The formation energy and band gap of crystals of space group P4mm that contain oxygen

Calculations with r2SCAN in GPAW give the formation energy and band gap of the 11 crystals of space group P4mm that contain oxygen collected in the table.

| crystal | formation energy (eV/atom) | band gap (eV) |
|---|---|---|
| BaSrTaSnO6 | -2.77 | 0.00 |
| BaSrPb2O6 | -1.87 | 0.00 |
| WMoO6 | -2.18 | 0.46 |
| CaTiPb2O6 | -2.17 | 0.96 |
| LaYCu2Te2O2 | -2.05 | 1.50 |
| ZrHfSn2O6 | -2.61 | 1.63 |
| ZrHfGe2O6 | -2.41 | 1.66 |
| Ba3ZrTi2O9 | -3.43 | 2.20 |
| ZrHfPb2O6 | -2.73 | 2.61 |
| Sr2HfTiO6 | -3.51 | 3.07 |
| Sr2ZrHfO6 | -3.58 | 4.11 |

On the whole, the band gap is smaller where the formation energy is higher, though the tendency is not without exceptions. An exception is LaYCu2Te2O2: its formation energy is higher than that of BaSrTaSnO6 (-2.05 eV/atom against -2.77 eV/atom), yet its band gap is larger (1.50 eV against 0.00 eV).

Compare BaSrTaSnO6 and ZrHfPb2O6. Their formation energy is almost equal, at -2.77 eV/atom and -2.73 eV/atom, whereas the band gap is 0.00 eV for the one and 2.61 eV for the other. Dividing the table into the 5 crystals that contain hafnium and those that do not gives mean band gap values of 2.62 eV and 0.85 eV respectively.